# Calculated band gaps of crystals of space group P-1 that contain oxygen

The table lists the band gaps of 9 crystals of space group P-1 that contain oxygen, calculated with PBEsol in FLEUR. The calculations start from structures relaxed earlier with r2SCAN. The mean atomic mass comes from the formula, not from the calculations.

| crystal | mean atomic mass (u) | band gap (eV) |
|---|---|---|
| La4LuSc3O12 | 52.9 | 3.77 |
| HfSi2GeO8 | 36.3 | 2.78 |
| Si2GeSnO8 | 31.3 | 2.56 |
| V2AlBiO8 | 38.8 | 1.92 |
| V2GaBiO8 | 42.4 | 1.90 |
| Hf2N2O | 80.2 | 1.88 |
| CuWO4 | 51.9 | 0.00 |
| Li4V2WMoO8 | 33.6 | 0.00 |
| Li2VWO4 | 39.1 | 0.00 |

Nearly equal in mean atomic mass (38.8 u and 39.1 u), V2AlBiO8 and Li2VWO4 differ clearly in band gap (1.92 eV and 0.00 eV). In this table, the mean atomic mass and the band gap show no clear connection. The mean band gap is 0.00 eV for the 3 crystals that contain tungsten and 2.47 eV for all others.